### Calculated volume per atom and net spin moment per atom for crystals that contain sodium

Here are 11 crystals that contain sodium with their volume per atom and net spin moment per atom. The values come from PBE calculations run in VASP 6.6.1.

| crystal | volume per atom (Å³) | net moment per atom (μB) |
|---|---|---|
| NaLiFe2O4 (P2/m) | 9.56 | 0.75 |
| NaLiTiCoO4 (Cm) | 10.16 | 0.38 |
| Na2MnO3 (C2/m) | 10.70 | 0.50 |
| NaFe4BiO8 (R3m) | 11.82 | 1.00 |
| Na3Co4Si4 (I-43m) | 15.89 | 0.00 |
| NaSr4Fe10As10 (I4/m) | 18.19 | 0.01 |
| Na2NiCl4 (Pbam) | 21.79 | 0.29 |
| Na6CrP4 (P6_3mc) | 22.73 | 0.00 |
| NaMn2InS4 (I-42m) | 23.83 | 0.00 |
| Rb2NaFeSi2 (Ibam) | 35.23 | 0.00 |
| K6Na3MnBi4 (P6_3/mmc) | 36.84 | 0.00 |

The 4 crystals that contain oxygen have a mean net spin moment per atom of 0.66 μB. The rest come to 0.04 μB. As a rule, a larger volume per atom goes along with a smaller net spin moment per atom in this table, though it doesn't hold for every pair. It doesn't hold for NaFe4BiO8 and NaLiTiCoO4. With 11.82 Å³ against 10.16 Å³, NaFe4BiO8 has the larger volume per atom of the two, yet its net spin moment per atom (1.00 μB) is larger than that of NaLiTiCoO4 (0.38 μB). A further case is Na2NiCl4 versus Na3Co4Si4: with 21.79 Å³ against 15.89 Å³, Na2NiCl4 has a larger volume per atom, but with 0.29 μB against 0.00 μB, its net spin moment per atom is larger.

Volumes from PBE are typically slightly too large, so the densities are slightly underestimated. Keep in mind that calculations like these don't tell you whether all of these crystals can actually be made. Some of them exist only on paper.